## Calculated refractive indices across crystals that contain selenium

The table below collects the calculated refractive indices of 9 crystals that contain selenium, obtained with r2SCAN in the unnamed code. Unlike the other columns, the mean atomic mass comes from the formula, not from the calculations.

```
crystal   structure  mean atomic mass (u)  long-wavelength refractive index
SiSe2        P3_221                 62.01                             2.588
Zn6SeS5        P31m                 52.63                             2.354
AlAgSe2    P6_3/mmc                 73.20                             2.653
Zn6Se5S        P31m                 68.27                             2.481
ZnSe       wurtzite                 72.18                             2.511
ZnBeTeSe       Pmm2                 70.24                             2.592
Zn2SeS           Cm                 60.45                             2.418
La2Se3        P-3m1                102.95                             2.647
MgZnSe2         R3m                 61.91                             2.290
```

Crystals with a higher refractive index mostly have a higher mean atomic mass as well. An exception appears with SiSe2 and Zn6Se5S. Although SiSe2 has the higher refractive index (2.588 against 2.481), its mean atomic mass of 62.01 u is lower than the 68.27 u of Zn6Se5S. Despite almost equal refractive indices, 2.653 for AlAgSe2 and 2.647 for La2Se3, the two differ clearly in mean atomic mass: 73.20 u against 102.95 u. At the top of the range in refractive index stands AlAgSe2 with 2.653, while MgZnSe2, with 2.290, sits at the bottom.